Computed values of substitution energy and density of states near the Fermi level: point defects in crystals that contain phosphorus

Values of substitution energy and density of states near the Fermi level are given for 6 point defects in crystals that contain phosphorus. All were calculated with LDA in Quantum ESPRESSO.

```json
[
  {"crystal": "Al5GaPN5", "crystal structure": "P3m1", "defect": "Hg-doped, cell of 36 atoms", "substitution energy (eV)": 4.17, "DOS within 0.4 eV of the Fermi level (states/eV per atom)": 0.03},
  {"crystal": "Ga3AsPN", "crystal structure": "P3m1", "defect": "Ge-doped, cell of 24 atoms", "substitution energy (eV)": 1.45, "DOS within 0.4 eV of the Fermi level (states/eV per atom)": 0.14},
  {"crystal": "MgHfP2", "crystal structure": "R-3m", "defect": "Ge-doped, cell of 28 atoms", "substitution energy (eV)": 1.83, "DOS within 0.4 eV of the Fermi level (states/eV per atom)": 0.24},
  {"crystal": "Hf3Si3P8", "crystal structure": "Imm2", "defect": "Ta-doped, cell of 28 atoms", "substitution energy (eV)": 0.87, "DOS within 0.4 eV of the Fermi level (states/eV per atom)": 0.36},
  {"crystal": "TaWMo3P5", "crystal structure": "P3m1", "defect": "B-doped, cell of 40 atoms", "substitution energy (eV)": 1.29, "DOS within 0.4 eV of the Fermi level (states/eV per atom)": 0.38},
  {"crystal": "MoP", "crystal structure": "WC type", "defect": "As-doped, cell of 36 atoms", "substitution energy (eV)": 1.11, "DOS within 0.4 eV of the Fermi level (states/eV per atom)": 0.38}
]
```

A higher substitution energy mostly goes with a lower density of states near the Fermi level in this set. An exception is B-doped TaWMo3P5: its substitution energy is higher than that of Ta-doped Hf3Si3P8 (1.29 eV against 0.87 eV), but its density of states near the Fermi level is higher (0.38 states/eV per atom against 0.36 states/eV per atom). The defects considered carry no charge. Atoms added or removed are exchanged with the pure elements.